## Table of calculated change in volume per atom and distance to the site's neighbours: point defects in crystals that contain tellurium

The values in this table come from PET-OMat-S calculations in UPET 0.3.1 and cover the change in volume per atom and distance to the site's neighbours of 14 point defects in crystals that contain tellurium.

```
crystal       crystal structure                                                                defect  change in volume (%)  mean distance to neighbours (Å)
Cd3Hg3Te4Se2                 Cm                                            Sb-doped, cell of 24 atoms                  1.42                            2.773
SnPb3TeSe3                   Cm                                            Sb-doped, cell of 32 atoms                 -0.42                            3.118
Zn5TeSe4                  I-4m2                                                                20% Sb                  8.25                            3.010
HgCdTe2                   P-4m2                                            Al-doped, cell of 32 atoms                 -0.80                            2.689
Hg3Te2Se                  I-4m2                                            As-doped, cell of 30 atoms                 -0.31                            2.622
AlCuTe2                    P3m1                                            Ni-doped, cell of 36 atoms                 -0.58                            2.501
ScInTe2                     R3m                                            As-doped, cell of 28 atoms                 -1.74                            2.739
Pb6Te5Se                   C2/m                                            As-doped, cell of 24 atoms                 -2.11                            3.046
Zn3CdTe4                     Pm                                                              16.7% Al                  1.97                            2.714
Ca2TeSe                  P4/mmm                                             S-doped, cell of 32 atoms                 -0.61                            3.016
Cd5HgTe3S3                 P3m1                                                              11.1% Bi                  0.42                            2.863
SnPb4TeSe4                   Cm                                            Sb-doped, cell of 30 atoms                 -0.08                            2.986
NiTe                  NiAs type  Co-doped, +0.5% biaxial strain in the (0001) plane, cell of 32 atoms                 -0.02                            2.641
Hg6TeSe2S3                 P3m1                                                               8.33% P                 -0.11                            2.485
```

We find no clear link between the distance to the site's neighbours and the change in volume per atom in this set. Averaged over the 3 crystals that contain lead, the distance to the site's neighbours is 3.050 Å, compared with 2.732 Å for the rest.